Volume per atom and formation energy of crystals of space group F-43m

For 9 crystals of space group F-43m, the volume per atom and formation energy were computed at the PBE level with VASP. The table gives the results. The mean atomic mass listed here is derived from the formula rather than calculated.

<table>
<tr><th>crystal</th><th>volume per atom (Å³)</th><th>mean atomic mass (u)</th><th>formation energy (eV/atom)</th></tr>
<tr><td>Nd4InFe</td><td>27.95</td><td>124.60</td><td>-0.140</td></tr>
<tr><td>Ho4MgCo</td><td>25.46</td><td>123.83</td><td>-0.156</td></tr>
<tr><td>Er4MgCo</td><td>25.15</td><td>125.38</td><td>-0.158</td></tr>
<tr><td>Tm4MgNi</td><td>25.14</td><td>126.45</td><td>-0.218</td></tr>
<tr><td>CaZrNbPbO6</td><td>13.87</td><td>52.74</td><td>-2.580</td></tr>
<tr><td>AlNiCuAu</td><td>13.74</td><td>86.55</td><td>-0.232</td></tr>
<tr><td>LiInIr4O8</td><td>12.61</td><td>72.76</td><td>-0.765</td></tr>
<tr><td>MgZnGa4N4F4</td><td>12.34</td><td>35.76</td><td>-1.012</td></tr>
<tr><td>NaLaMgMoO6</td><td>12.20</td><td>37.81</td><td>-2.512</td></tr>
</table>

The table shows a tendency for the volume per atom to rise along with the formation energy. Compare LiInIr4O8 and CaZrNbPbO6: the formation energy is -0.765 eV/atom for LiInIr4O8 and -2.580 eV/atom for CaZrNbPbO6, while the volume per atom is 12.61 Å³ and 13.87 Å³. Against the tendency, the volume per atom of LiInIr4O8 is smaller. Among the 3 crystals that contain oxygen, the volume per atom averages 12.89 Å³. Outside this group the average is 21.63 Å³.